### Table of basal-plane phonon-limited resistivity at 300 K and lattice parameter a for crystals of the NiAs type

PBEsol calculations in the unnamed code gave the basal-plane phonon-limited resistivity at 300 K and lattice parameter a listed here for 8 crystals of the NiAs type.

```
crystal  basal-plane phonon-limited resistivity at 300 K (μΩ cm)  a (Å)
LaTe                                                          54  4.388
ScTe                                                          58  4.042
LaS                                                           51  3.985
ZrAs                                                          45  3.758
ScSe                                                          40  3.721
TiAs                                                          52  3.602
ScS                                                           30  3.546
LaH                                                           44  3.452
```

The largest lattice parameter a was found for LaTe, at 4.388 Å. The smallest lattice parameter a was that of LaH, at 3.452 Å. In most pairs of crystals, the one with the larger lattice parameter a also had the higher basal-plane phonon-limited resistivity at 300 K. The comparison of ZrAs with TiAs ran the other way. With 3.758 Å against 3.602 Å, ZrAs had the larger lattice parameter a, yet its basal-plane phonon-limited resistivity at 300 K of 45 μΩ cm was lower than the 52 μΩ cm of TiAs.